# Calculated values of change in volume per atom, distance to the site's neighbours and substitution energy across point defects in crystals that contain vanadium

Using UPET at the PET-OMat-S level, we calculated the change in volume per atom, distance to the site's neighbours and substitution energy of 12 point defects in crystals that contain vanadium. The results are tabulated below.

\begin{tabular}{lrrrrr}
\hline
crystal & crystal structure & defect & change in volume (\%) & mean distance to neighbours (Å) & substitution energy (eV) \\
\hline
HfV2 & cubic Laves & Mn-doped, cell of 24 atoms & -1.92 & 2.9996 & 0.5 \\
V5S4 & I4/m & N-doped, cell of 27 atoms & -1.90 & 2.1391 & 0.8 \\
VCo2Sn & Heusler & Al-doped, cell of 32 atoms & -1.51 & 2.4960 & -1.4 \\
V3Pt & Pm-3n & Fe-doped, cell of 32 atoms & -1.22 & 2.6118 & 0.9 \\
VMn2Al & Heusler & Ga-doped, cell of 32 atoms & 0.03 & 2.5225 & 0.3 \\
Hf2TiVSi4 & Pm & W-doped, cell of 32 atoms & 0.06 & 2.6700 & 0.6 \\
VRu & CsCl type & Mn-doped, cell of 32 atoms & 0.06 & 2.6510 & -0.1 \\
V3Co & Pm-3n & Ni-doped, cell of 32 atoms & 0.15 & 2.6115 & 0.1 \\
V7Co & Im-3m & Ti-doped, cell of 32 atoms & 0.70 & 2.6084 & 0.4 \\
Ta2VB6 & R-3m & Mo-doped, cell of 36 atoms & 0.80 & 2.4341 & 1.3 \\
VAlFe2 & Heusler & Zn-doped, cell of 32 atoms & 1.33 & 2.5303 & 1.4 \\
VC & rock salt & Sc-doped, cell of 32 atoms & 1.87 & 2.1583 & 0.2 \\
\hline
\end{tabular}

In this table, the change in volume per atom and the substitution energy show no clear relationship. The highest substitution energy in the table belongs to Zn-doped VAlFe2, at 1.4 eV, and the lowest to Al-doped VCo2Sn, at -1.4 eV. Averaged over the 3 crystals that contain cobalt, the substitution energy is -0.3 eV. The remaining crystals average 0.7 eV.

The energies below are for neutral defects, taking the pure elements as the source and sink of the exchanged atoms.